For 16 cadmium-doped crystals, the table gives the change in volume per atom, substitution energy and density of states near the Fermi level as calculated with r2SCAN in VASP 6.6.1.

| crystal | crystal structure | defect | change in volume (%) | substitution energy (eV) | DOS within 0.4 eV of the Fermi level (states/eV per atom) |
|---|---|---|---|---|---|
| Ga4Sb3P | P-43m | Cd-doped, cell of 32 atoms | 1.00 | 0.731 | 0.187 |
| ThAl2Au2 | P4/nmm | Cd-doped, cell of 30 atoms | 0.87 | 1.698 | 0.358 |
| Al4CuIr | I422 | Cd-doped, cell of 24 atoms | 1.69 | 0.987 | 0.374 |
| Ti3In | P6_3/mmc | Cd-doped, cell of 24 atoms | −0.14 | 0.958 | 1.171 |
| NaCu2 | cubic Laves | Cd-doped, cell of 24 atoms | 3.28 | −0.154 | 0.282 |
| Au2PbP2 | Cmcm | Cd-doped, cell of 30 atoms | 0.87 | 0.540 | 0.309 |
| TiSb2 | I4/mcm | Cd-doped, cell of 24 atoms | 0.06 | 1.183 | 0.512 |
| ZrAl2 | P6_3/mmc | Cd-doped, cell of 36 atoms | 0.75 | 0.897 | 0.379 |
| Al2In | CdI2 type | Cd-doped, cell of 27 atoms | 1.59 | 0.095 | 0.384 |
| Al5Mo | P6_322 | Cd-doped, cell of 36 atoms | 1.28 | 1.513 | 0.222 |
| NbAl10W | P312 | Cd-doped, cell of 48 atoms | 1.10 | 1.676 | 0.379 |
| GaInTe2 | R-3m | Cd-doped, cell of 28 atoms | −0.61 | −0.069 | 0.386 |
| ZrAg5Sn2 | Pmm2 | Cd-doped, cell of 32 atoms | −1.07 | 0.197 | 0.403 |
| Mg2Sc | P6_3/mmc | Cd-doped, cell of 24 atoms | −0.64 | −0.321 | 0.960 |
| LaAl2Ge2 | P-3m1 | Cd-doped, cell of 30 atoms | 1.07 | 0.096 | 0.333 |
| Al3Cu2 | I4/mmm | Cd-doped, cell of 25 atoms | 1.71 | 0.757 | 0.321 |

As a tendency, the change in volume per atom is smaller in those crystals whose density of states near the Fermi level is higher. Compare Cd-doped Al2In and Cd-doped Au2PbP2: the first has the higher density of states near the Fermi level, 0.384 states/eV per atom against 0.309 states/eV per atom, but its change in volume per atom is larger, 1.59 % against 0.87 %. Although the density of states near the Fermi level of Cd-doped Al2In (0.384 states/eV per atom) is close to that of Cd-doped GaInTe2 (0.386 states/eV per atom), their changes in volume per atom differ clearly, at 1.59 % and −0.61 %. The change in volume per atom ranges from −1.07 % for Cd-doped ZrAg5Sn2 to 3.28 % for Cd-doped NaCu2.

Each defect is neutral, and its energy is stated for exchange of atoms with the pure elements.